**Computed Fermi velocity, density, density of states near the Fermi level and formation energy for a set of crystals of two elements**

Calculations with r2SCAN-L in VASP 6.6.1 yielded the Fermi velocity, density, density of states near the Fermi level and formation energy of 20 crystals of two elements, which are listed below.

| crystal | structure | mean Fermi velocity (×10⁵ m/s) | density (g/cm³) | DOS within 0.2 eV of the Fermi level (states/eV per atom) | formation energy (eV/atom) |
|---|---|---|---|---|---|
| AuSi | NiAs type | 8.70 | 10.148 | 0.387 | 0.2919 |
| AuRh3 | Cmmm | 3.01 | 14.011 | 1.744 | 0.1813 |
| TaGe | rock salt | 5.82 | 11.653 | 0.623 | 0.1308 |
| Ag3Sn | Imm2 | 10.04 | 9.454 | 0.289 | 0.0610 |
| AlSb | NiAs type | 7.91 | 5.286 | 0.352 | 0.0191 |
| NbW | Cmmm | 6.71 | 13.581 | 0.710 | -0.0464 |
| TiCu3 | Fm-3m | 3.25 | 7.697 | 0.782 | -0.0515 |
| YMg3 | Fm-3m | 6.45 | 2.827 | 0.442 | -0.0985 |
| AuSn | NiAs type | 11.31 | 11.064 | 0.339 | -0.0997 |
| PdTe | wurtzite | 5.09 | 7.269 | 0.894 | -0.1155 |
| PdTe | zinc blende | 6.91 | 7.082 | 0.872 | -0.1240 |
| LaMg3 | Fm-3m | 5.81 | 3.417 | 0.470 | -0.1515 |
| GaSe | zinc blende | 4.01 | 4.297 | 0.752 | -0.2105 |
| PdTe | rock salt | 9.37 | 8.855 | 0.619 | -0.2619 |
| GaSe | P6_3/mmc | 6.83 | 4.888 | 0.377 | -0.3195 |
| AlP | rock salt | 6.07 | 3.017 | 0.314 | -0.3670 |
| GaSe | rock salt | 9.00 | 5.925 | 0.444 | -0.3691 |
| TaC | rock salt | 9.43 | 14.302 | 0.317 | -0.6787 |
| TiPt | CsCl type | 3.86 | 12.621 | 1.422 | -0.7603 |
| TiPt | Pmma | 3.37 | 12.908 | 0.994 | -0.8997 |

Of all entries, AuSi shows the highest formation energy, 0.2919 eV/atom, and TiPt (Pmma) the lowest, -0.8997 eV/atom. We find no systematic dependence of the formation energy on the density among these crystals. Those 3 crystals that contain titanium show a mean formation energy of -0.5705 eV/atom, whereas the others show -0.1270 eV/atom.